## Crystals that contain tin: formation energy and minimum direct gap

Listed here are 16 crystals that contain tin together with their formation energy and minimum direct gap. The values come from r2SCAN+rVV10 calculations run in VASP.

| crystal | structure | formation energy (eV/atom) | minimum direct gap (eV) |
|---|---|---|---|
| HfSnO3 | R-3 | −2.85 | 3.5 |
| CaZnSn2O4 | P4mm | −1.80 | 2.0 |
| ZnSn3O4 | P4mm | −1.38 | 1.9 |
| ZnSnO2 | P4mm | −1.31 | 2.1 |
| SnCl2 | Pnma | −1.21 | 3.6 |
| SnICl | Pnma | −1.01 | 2.7 |
| SnO | wurtzite | −0.88 | 1.5 |
| SnS | Pnma | −0.56 | 1.3 |
| PbSnS3 | R3m | −0.54 | 0.8 |
| Sn2SeS | Pmc2_1 | −0.51 | 1.2 |
| Sn8TeS7 | Cm | −0.50 | 1.1 |
| SnPS3 | Pc | −0.49 | 2.3 |
| SnSe | wurtzite | −0.27 | 0.8 |
| Si11Sn | C2 | 0.04 | 0.8 |
| Si2GeSn | P-4m2 | 0.13 | 0.4 |
| SiSn | wurtzite | 0.17 | 0.4 |

As a rule, the minimum direct gap is smaller where the formation energy is higher, though the trend is not strict. One exception is SnPS3. Its formation energy of −0.49 eV/atom is higher than the −0.88 eV/atom of SnO, but its minimum direct gap, 2.3 eV, is larger than that of SnO, 1.5 eV. At 0.17 eV/atom, the formation energy of SiSn is the highest in the set. At the other end is HfSnO3, with −2.85 eV/atom.